For 10 films with (10-10) faces, the table gives the density of states near the Fermi level, work function and surface energy, as calculated with PBEsol in Quantum ESPRESSO.

| crystal | crystal structure | film | DOS within 0.2 eV of the Fermi level (states/eV per atom) | work function (eV) | surface energy (J/m²) |
|---|---|---|---|---|---|
| HfTiN2(10-10) | P-3m1 | 8.9 Å | 0.41 | 3.92 | 2.8 |
| Ti2NCl(10-10) | P-3m1 | 10.5 Å | 0.54 | 3.78 | 0.7 |
| Ru(10-10) | hcp | 11.7 Å | 1.12 | 4.93 | 3.4 |
| TiWN2(10-10) | P-3m1 | 9.8 Å | 0.36 | 3.83 | 1.6 |
| Ta2C(10-10) | CdI2 type | 13.4 Å | 0.64 | 3.72 | 4.0 |
| TiNbN2(10-10) | P-3m1 | 7.6 Å | 0.57 | 4.04 | 2.1 |
| Ti2CO(10-10) | R-3m | 4.3 Å | 0.70 | 4.15 | 3.2 |
| TaSiC2(10-10) | P6_3mc | 11.1 Å | 0.21 | 4.84 | 1.8 |
| ZrAlNi(10-10) | P-62m | 17.7 Å | 0.62 | 3.76 | 2.3 |
| VMoN2(10-10) | P-3m1 | 9.6 Å | 0.48 | 4.43 | 2.4 |

Crystals with a higher density of states near the Fermi level mostly have a higher surface energy as well. This does not hold for TiNbN2(10-10) and HfTiN2(10-10). The density of states near the Fermi level of TiNbN2(10-10), 0.57 states/eV per atom, exceeds the 0.41 states/eV per atom of HfTiN2(10-10), but the surface energy of TiNbN2(10-10) is lower: 2.1 J/m² against 2.8 J/m². Mean surface energy: 1.9 J/m² for the 5 crystals that contain nitrogen, 2.9 J/m² for the rest. Surface energy: maximum 4.0 J/m² (Ta2C(10-10)), minimum 0.7 J/m² (Ti2NCl(10-10)).